## Calculated change in volume per atom, distance to the site's neighbours and maximum gap near the Fermi level of mercury-doped crystals

For each of 11 mercury-doped crystals, the table shows the change in volume per atom, distance to the site's neighbours and maximum gap near the Fermi level. These figures were computed with HSE06, using the unnamed code.

```
crystal     crystal structure                      defect  change in volume (%)  mean distance to neighbours (Å)  max. gap near the Fermi level (eV)
Li2O             antifluorite  Hg-doped, cell of 48 atoms                 6.594                            2.346                               2.720
CaAl2O4                P2_1/m  Hg-doped, cell of 56 atoms                 3.219                            2.139                               3.522
ZnTe                   P6_422  Hg-doped, cell of 24 atoms                 1.627                            2.835                               1.055
ZnAg2I4                Pmn2_1  Hg-doped, cell of 28 atoms                 1.356                            2.823                               2.848
ZnS                    P6_3mc  Hg-doped, cell of 48 atoms                 1.119                            2.509                               3.035
CdS                  wurtzite  Hg-doped, cell of 36 atoms                 0.104                            2.564                               2.065
CdSe                 wurtzite  Hg-doped, cell of 36 atoms                 0.095                            2.675                               1.425
Zn4CdTe4Se               Imm2  Hg-doped, cell of 50 atoms                 0.023                            2.756                               1.809
CdTe                 wurtzite  Hg-doped, cell of 36 atoms                 0.016                            2.844                               1.435
ZnCdSi2P4                 I-4  Hg-doped, cell of 40 atoms                -0.087                            2.524                               2.136
CdP2                   Pna2_1  Hg-doped, cell of 24 atoms                -0.233                            2.586                               2.076
```

Among these crystals, Hg-doped CaAl2O4 has the largest maximum gap near the Fermi level (3.522 eV) and Hg-doped ZnTe the smallest maximum gap near the Fermi level (1.055 eV). Where the distance to the site's neighbours is larger, the maximum gap near the Fermi level is mostly smaller. Hg-doped ZnAg2I4 and Hg-doped CdS go against this. Although Hg-doped ZnAg2I4 has the larger distance to the site's neighbours of the two (2.823 Å and 2.564 Å), its maximum gap near the Fermi level of 2.848 eV is larger than the 2.065 eV of Hg-doped CdS. Crystals that contain tellurium, 3 in all, average 1.433 eV in maximum gap near the Fermi level, against 2.478 eV for the rest.